A table of net spin moments per atom for crystals of space group P3m1 that contain molybdenum

Using VASP with r2SCAN, we calculated the net spin moments per atom of 6 crystals of space group P3m1 that contain molybdenum. The results are tabulated here. Geometry relaxation had been carried out with PBE before these calculations. Mean atomic masses follow directly from the chemical formulae and were not computed. These results do not establish that every crystal listed can be made, and some are known only from calculations.

```
crystal     net moment per atom (μB)  mean atomic mass (u)
Ti2Mo2CN3                       0.19                    43
Fe8W3Mo                         1.65                    91
TiCrMoN3                        0.38                    40
TiMoCN                          0.24                    42
TiMoN2                          0.10                    43
Ti2TaMoCN3                      0.20                    53
```

Net spin moments per atom range from 0.10 μB for TiMoN2 to 1.65 μB for Fe8W3Mo. The tabulated values show no consistent link between mean atomic mass and net spin moment per atom. On average, net spin moment per atom is 0.21 μB for the 3 crystals that contain carbon and 0.71 μB for the rest.